The data set contains 7 films with (11-20) faces. For each, the electron affinity and band gap were calculated with BLYP, using SIESTA. The geometries used here were obtained from an earlier relaxation with PBE.

| crystal | crystal structure | film | electron affinity (eV) | band gap (eV) |
|---|---|---|---|---|
| MgAlGaO4(11-20) | R3m | 6.3 Å | 3.4 | 2.50 |
| Ga2InSb2As(11-20) | P3m1 | 6.6 Å | 3.9 | 0.46 |
| ZnGeN2(11-20) | R3m | 8.1 Å | 4.8 | 0.43 |
| CdPbSeS(11-20) | R3m | 8.5 Å | 3.3 | 1.77 |
| Na3I2Cl(11-20) | P-3m1 | 4.4 Å | 1.6 | 3.90 |
| Pb4TeSeS2(11-20) | R3m | 4.4 Å | 2.9 | 1.60 |
| Cd2HgSeS2(11-20) | P3m1 | 8.5 Å | 4.0 | 1.38 |

Values of the electron affinity lie between 1.6 eV, for Na3I2Cl(11-20), and 4.8 eV, for ZnGeN2(11-20). As a tendency, the electron affinity is smaller for crystals whose band gap is larger. The tendency does not hold for MgAlGaO4(11-20) and Pb4TeSeS2(11-20). Although the band gap of MgAlGaO4(11-20) is larger (2.50 eV compared with 1.60 eV), its electron affinity, 3.4 eV, is larger than that of Pb4TeSeS2(11-20), 2.9 eV.